Crystals of three elements: minimum direct gap, density and effective hole mass

For 11 crystals of three elements we give the minimum direct gap, density and effective hole mass. All values were computed with rev-vdW-DF2 using VASP.

| crystal | structure | minimum direct gap (eV) | density (g/cm³) | hole mass (mₑ) |
|---|---|---|---|---|
| WMo3O8 | Pmm2 | 1.37 | 7.23 | 0.497 |
| Mo4Se7S | Cm | 1.27 | 6.65 | 0.954 |
| Ge3Sn5O8 | Cm | 1.63 | 5.78 | 1.681 |
| Cd2TeS | P-4m2 | 0.36 | 5.30 | 0.132 |
| Ge4Se3S | P2_1 | 0.97 | 5.09 | 0.427 |
| Y2Ge2O5 | P-3m1 | 0.92 | 5.04 | 1.634 |
| GeSnS2 | Pmn2_1 | 1.14 | 4.68 | 0.321 |
| Ba3SnI8 | P3m1 | 1.88 | 4.45 | 2.063 |
| SnPbCl4 | P2/m | 2.47 | 4.28 | 1.151 |
| Ge3SO6 | P2_1/m | 3.30 | 4.10 | 2.117 |
| ScB2N3 | Amm2 | 0.64 | 3.20 | 0.894 |

Ge3SO6 has the largest effective hole mass in the table (2.117 mₑ) and Cd2TeS the smallest (0.132 mₑ). Where the minimum direct gap is larger, the effective hole mass is mostly larger too. Compare WMo3O8 with Y2Ge2O5: the minimum direct gap is 1.37 eV and 0.92 eV respectively, so WMo3O8 has the larger minimum direct gap, yet its effective hole mass is smaller (0.497 mₑ against 1.634 mₑ). The mean effective hole mass is 1.482 mₑ over the 4 crystals that contain oxygen and 0.849 mₑ over the remainder.